The table lists the mean nearest-neighbour distance and work function of 11 films with (001) faces that contain silicon, calculated with PBEsol in VASP.

```
crystal        crystal structure                     film  mean nearest-neighbour distance (Å)  work function (eV)
CoNi2Si6(001)               Immm                   17.0 Å                                 2.30               4.842
CaSi(001)                   Cmcm                    3.9 Å                                 2.65               2.842
NbIrSi(001)                 Pnma                    3.6 Å                                 2.44               4.255
Ir2SiO6(001)                   –  10 Å, Si at the surface                                 1.79               6.789
MoSi2(001)                     –   8 Å, Si at the surface                                 2.52               4.471
Si2C3(001)                  C2/m                    4.2 Å                                 1.65               5.080
TiNbSi4(001)                   –   8 Å, Nb at the surface                                 2.53               4.070
Ta2NbSi6(001)                  –  13 Å, Ta at the surface                                 2.57               4.232
TiAlSi(001)                    –   7 Å, Al at the surface                                 2.53               4.496
Si(001)                 I4_1/amd                    4.6 Å                                 2.41               3.855
Ni2Si(001)                  Pnma                    3.5 Å                                 2.26               4.377
```

- There is a general trend in the table. When the mean nearest-neighbour distance is larger, the work function is in most cases smaller.
- Not every pair follows the tendency. TiAlSi(001) has the larger mean nearest-neighbour distance (2.53 Å, compared with 2.41 Å for Si(001)), yet its work function is larger (4.496 eV, compared with 3.855 eV).
- No crystal in the table has a mean nearest-neighbour distance above that of CaSi(001), which is 2.65 Å, and none has one below that of Si2C3(001), which is 1.65 Å.